The values below are calculated with PET-OMat-S in UPET and cover the surface energy and mean nearest-neighbour distance of 17 films with (100) faces.

| crystal | crystal structure | film | surface energy (J/m²) | mean nearest-neighbour distance (Å) |
|---|---|---|---|---|
| FeCoB2(100) | Pmn2_1 | 6.0 Å | 3.0 | 1.923 |
| FeNi(100) | Pmmn | 3.8 Å | 2.3 | 2.369 |
| ZrTiN(100) | Pmn2_1 | 6.3 Å | 2.1 | 2.041 |
| YCoIrSi2(100) | I-4m2 | 9.9 Å | 2.0 | 2.452 |
| W3Si4Ge2(100) | Fmm2 | 9.2 Å | 1.8 | 2.563 |
| CoNiSi2(100) | P2_1 | 8.8 Å | 1.8 | 2.268 |
| Hf2VC3(100) | C2/m | 13.5 Å | 1.5 | 2.153 |
| NiIrGe2(100) | Pmn2_1 | 3.6 Å | 1.0 | 2.432 |
| ScInN2(100) | C2/m | 13.6 Å | 0.8 | 2.254 |
| GeO2(100) | P4_2/mnm | 4.4 Å | 0.8 | 1.836 |
| CaPd2As2(100) | I4/mmm | 6.5 Å | 0.7 | 2.600 |
| GaSbP2(100) | Ima2 | 9.6 Å | 0.6 | 2.427 |
| Zr4As4C(100) | I4/mmm | 9.3 Å | 0.6 | 2.469 |
| CeZnSbO(100) | P4/nmm | 6.1 Å | 0.5 | 2.460 |
| SrAlGaS4(100) | P4/nbm | 11.0 Å | 0.2 | 2.396 |
| Nb2S5(100) | C2 | 11.7 Å | 0.1 | 2.286 |
| Si7C(100) | C2/m | 7.5 Å | −0.1 | 2.080 |

- CaPd2As2(100) has the largest mean nearest-neighbour distance in the table (2.600 Å), and GeO2(100) has the smallest mean nearest-neighbour distance (1.836 Å).
- Across the table, the surface energy does not follow the mean nearest-neighbour distance in any clear way.
- The surface energy separates YCoIrSi2(100) (2.0 J/m²) clearly from Zr4As4C(100) (0.6 J/m²), even though their values of mean nearest-neighbour distance are nearly equal at 2.452 Å and 2.469 Å.